### Crystals that contain iron: net spin moments per atom

We calculate the net spin moments per atom of 7 crystals that contain iron with r2SCAN in the unnamed code, and the following table reports the results. A relaxation with PBE precedes these calculations and fixes the crystal structures. The mean atomic mass does not come from the calculations. It follows directly from the formula.

| crystal | mean atomic mass (u) | net moment per atom (μB) |
|---|---|---|
| FeB (Cmcm) | 33.3 | 0.93 |
| FeNi2B3 (C2/m) | 34.3 | 0.23 |
| Fe3Co3P4 (Pmm2) | 46.8 | 0.47 |
| FeAgO2 (Cmcm) | 48.9 | 0.00 |
| Fe3Ni2 (C2/m) | 57.0 | 1.96 |
| Fe3Co2Ni (Cmmm) | 57.3 | 2.24 |
| FeAuSeO (P4/nmm) | 86.9 | 0.00 |

We find no clear connection between the mean atomic mass and the net spin moment per atom of these crystals. The mean net spin moment per atom is 1.48 μB among the 3 crystals that contain nickel and 0.35 μB among the others.